For 19 crystals of space group C2, the following table gives the Poisson's ratio, maximum zone-centre phonon frequency without LO shift, Debye temperature and bulk modulus. These values come from calculations with PBEsol, carried out in the unnamed code.

```
crystal,Poisson's ratio,"max. phonon at Γ, no LO shift (cm⁻¹)",elastic Debye temperature (K),bulk modulus (GPa)
In2Ag2TeSe3,0.37,200.03,171,51
AuSnAs,0.31,235.07,185,53
ZnAu2SiSe2S2,0.34,452.86,200,54
Ag5Sn,0.38,167.35,212,108
Li2In2SeS3,0.32,375.20,238,38
ZnAg2SiSe2S2,0.36,482.42,239,65
Na2Al2SeS3,0.35,445.29,250,34
SnSiO4,0.25,1131.21,252,22
Al2Ag2SeS3,0.37,430.89,260,70
Si2GeSnO8,-0.01,1069.65,329,14
ZnCu2SiSe2S2,0.32,472.72,329,82
Si2SnO6,0.19,1052.42,341,29
LaYSi2O7,0.34,983.12,450,128
Ge2CO6,0.27,1042.71,457,74
TiTaSi3Ge,0.20,403.00,556,167
Si3CO8,0.00,1171.58,615,33
Si3Ge3N8,0.27,910.95,770,228
SiC3O8,0.12,1230.94,862,89
Si5C7,0.19,961.04,1140,222
```

On the whole, the maximum zone-centre phonon frequency without LO shift and the Poisson's ratio move in opposite directions: where the maximum zone-centre phonon frequency without LO shift is higher, the Poisson's ratio is mostly lower, with some exceptions. Compare LaYSi2O7 with TiTaSi3Ge: LaYSi2O7 has the higher maximum zone-centre phonon frequency without LO shift, 983.12 cm⁻¹ against 403.00 cm⁻¹, while its Poisson's ratio of 0.34 is higher than the 0.20 of TiTaSi3Ge.

Along ZnCu2SiSe2S2 0.32, ZnAg2SiSe2S2 0.36, ZnAu2SiSe2S2 0.34, where only one element changes down its group, the Poisson's ratio changes direction along the way rather than moving steadily. Averaged over the 7 crystals that contain oxygen, the Poisson's ratio comes to 0.17. The remaining crystals give a mean of 0.32. Si2GeSnO8 and Si2SnO6 have nearly the same maximum zone-centre phonon frequency without LO shift, 1069.65 cm⁻¹ and 1052.42 cm⁻¹, yet their Poisson's ratio differs clearly, at -0.01 and 0.19 respectively.